Maximum atomic spin moment and density of states near the Fermi level of point defects in crystals that contain boron, calculated values

For 11 point defects in crystals that contain boron, the maximum atomic spin moment and density of states near the Fermi level listed here were obtained from calculations with PBEsol, carried out in VASP.

<table>
<tr><th>crystal</th><th>crystal structure</th><th>defect</th><th>max. spin moment of an atom (μB)</th><th>DOS within 0.4 eV of the Fermi level (states/eV per atom)</th></tr>
<tr><td>Mn2Co21B6</td><td>Fm-3m</td><td>Pt-doped, cell of 29 atoms</td><td>2.6</td><td>1.16</td></tr>
<tr><td>Fe2CoNiB2</td><td>Fmm2</td><td>C interstitial, cell of 37 atoms</td><td>1.9</td><td>0.96</td></tr>
<tr><td>Fe2B</td><td>I4/mcm</td><td>S-doped, cell of 24 atoms</td><td>1.8</td><td>0.88</td></tr>
<tr><td>FeB</td><td>Cmcm</td><td>12.5% Cr</td><td>1.4</td><td>0.75</td></tr>
<tr><td>FeCoB2</td><td>Pmn2_1</td><td>B vacancy (site 1 of 2), cell of 31 atoms</td><td>1.6</td><td>0.72</td></tr>
<tr><td>Fe3CoB4</td><td>Amm2</td><td>C interstitial, cell of 25 atoms</td><td>0.8</td><td>0.64</td></tr>
<tr><td>MnCoB2</td><td>I-4m2</td><td>Co-on-Mn antisite, cell of 32 atoms</td><td>1.7</td><td>0.61</td></tr>
<tr><td>Mn2AlB2</td><td>Cmmm</td><td>Co-doped, cell of 25 atoms</td><td>0.7</td><td>0.58</td></tr>
<tr><td>W2B</td><td>I4/mcm</td><td>6.25% Mn</td><td>1.5</td><td>0.55</td></tr>
<tr><td>CrFeB4</td><td>P-6m2</td><td>B vacancy (site 1 of 2), cell of 23 atoms</td><td>0.5</td><td>0.53</td></tr>
<tr><td>FeNiB2</td><td>Amm2</td><td>B vacancy (site 1 of 2), cell of 23 atoms</td><td>0.7</td><td>0.48</td></tr>
</table>

The values of maximum atomic spin moment lie between 0.5 μB, found for the B vacancy in CrFeB4, and 2.6 μB, found for Pt-doped Mn2Co21B6. The maximum atomic spin moment generally increases with the density of states near the Fermi level. Where the density of states near the Fermi level is higher, the maximum atomic spin moment is for the most part larger too. The tendency does not hold for FeB with 12.5% Cr and the Co-on-Mn antisite in MnCoB2. With a density of states near the Fermi level of 0.75 states/eV per atom, FeB with 12.5% Cr lies above the Co-on-Mn antisite in MnCoB2 at 0.61 states/eV per atom, yet the maximum atomic spin moment of FeB with 12.5% Cr is smaller, with 1.4 μB against 1.7 μB. An additional case of this kind is given by the C interstitial in Fe3CoB4 and W2B with 6.25% Mn, for which the higher density of states near the Fermi level belongs to the C interstitial in Fe3CoB4 (0.64 states/eV per atom, compared with 0.55 states/eV per atom for W2B with 6.25% Mn), whereas the maximum atomic spin moment of the C interstitial in Fe3CoB4 is smaller (0.8 μB, compared with 1.5 μB). Of the crystals listed, 5 contain cobalt. Their mean maximum atomic spin moment is 1.7 μB, compared with 1.1 μB for the others.